# Crystals of space group I-4m2: elastic constant C13, minimum direct gap and maximum zone-centre phonon frequency without LO shift

Here we collect the elastic constant C13, minimum direct gap and maximum zone-centre phonon frequency without LO shift of 11 crystals of space group I-4m2. The values come from calculations with PBEsol, run in VASP.

```
crystal,C13 (GPa),minimum direct gap (eV),"max. phonon at Γ, no LO shift (cm⁻¹)"
Zn2HgTe2Se,43,0.164,191.04
Zn2HgS3,62,0.885,310.41
In5As2P3,49,0.148,317.47
Al2GaSb2As,43,0.362,343.79
Al5Sb3As2,45,0.715,352.04
Al2GaBiAs2,44,0.226,353.02
Al2GaP2N,83,0.351,507.33
Li2ScInO4,78,3.328,576.36
Al2Ga2B3As7,61,0.556,598.71
Al2BAsP2,68,0.679,628.60
Ga2InB2N5,163,1.634,975.67
```

Crystals with a higher elastic constant C13 mostly have a higher maximum zone-centre phonon frequency without LO shift as well. Zn2HgS3 and Al2GaBiAs2 break the pattern. The elastic constant C13 is 62 GPa for Zn2HgS3 and 44 GPa for Al2GaBiAs2. The maximum zone-centre phonon frequency without LO shift is 310.41 cm⁻¹ for Zn2HgS3 and 353.02 cm⁻¹ for Al2GaBiAs2, so that of Zn2HgS3 is lower. Al2GaP2N and Al2Ga2B3As7 also break the trend. Al2GaP2N has the higher elastic constant C13, 83 GPa compared with 61 GPa. But its maximum zone-centre phonon frequency without LO shift, 507.33 cm⁻¹, is lower than the 598.71 cm⁻¹ of Al2Ga2B3As7. The 3 crystals that contain boron have a mean elastic constant C13 of 97 GPa. The others have a mean of 56 GPa.